**The defect formation energy, density of states near the Fermi level, maximum atomic spin moment and outward shift of the neighbours of manganese vacancies**

For this comparison I took 13 manganese vacancies and calculated their defect formation energy, density of states near the Fermi level, maximum atomic spin moment and outward shift of the neighbours with PBE, using the unnamed code.

\begin{tabular}{lrrrrrr}
\hline
crystal & crystal structure & defect & defect formation energy (eV) & DOS within 0.4 eV of the Fermi level (states/eV per atom) & max. spin moment of an atom (μB) & mean outward shift of neighbours (Å) \\
\hline
MnHg & CsCl type & Mn vacancy, cell of 31 atoms & -0.3 & 0.630 & 4.0 & -0.13 \\
MnFeNi & I4mm & Mn vacancy, cell of 53 atoms & 1.4 & 1.131 & 2.9 & -0.04 \\
MnAu2 & I4/mmm & Mn vacancy, cell of 26 atoms & 1.1 & 0.395 & 3.9 & -0.04 \\
MnCoNi6 & P4/mmm & Mn vacancy, cell of 31 atoms & 1.8 & 1.203 & 3.3 & -0.04 \\
TiMn2B6 & R-3m & Mn vacancy, cell of 35 atoms & 1.3 & 0.366 & 2.1 & -0.03 \\
MnPt3 & Cu3Au type & Mn vacancy, cell of 31 atoms & 2.1 & 0.889 & 3.8 & -0.03 \\
MnNiP & P-62m & Mn vacancy, cell of 26 atoms & 0.6 & 0.611 & 2.5 & -0.01 \\
Mn3P2 & C2/m & Mn vacancy (11-fold site), cell of 29 atoms & 0.3 & 0.859 & 2.4 & -0.01 \\
MnFe7N2 & P4/mmm & Mn vacancy, cell of 39 atoms & 1.3 & 0.996 & 3.6 & -0.01 \\
Mn6SnBi & P-6m2 & Mn vacancy (10-fold site), cell of 23 atoms & 0.5 & 0.971 & 2.7 & -0.01 \\
Ta3Mn3Sb2 & Pmm2 & Mn vacancy (14-fold site), cell of 31 atoms & 0.7 & 0.785 & 2.4 & 0.01 \\
MnFe2Ge & R-3m & Mn vacancy, cell of 31 atoms & 1.5 & 0.847 & 2.5 & 0.03 \\
VMnO4 & Pmn2\_1 & Mn vacancy, cell of 23 atoms & 3.8 & 0.254 & 2.3 & 0.13 \\
\hline
\end{tabular}

The Mn vacancy in VMnO4 has the highest defect formation energy here (3.8 eV), while the Mn vacancy in MnHg sits at the other end with -0.3 eV. I looked for a link between the outward shift of the neighbours and the defect formation energy in these crystals and did not find a clear one.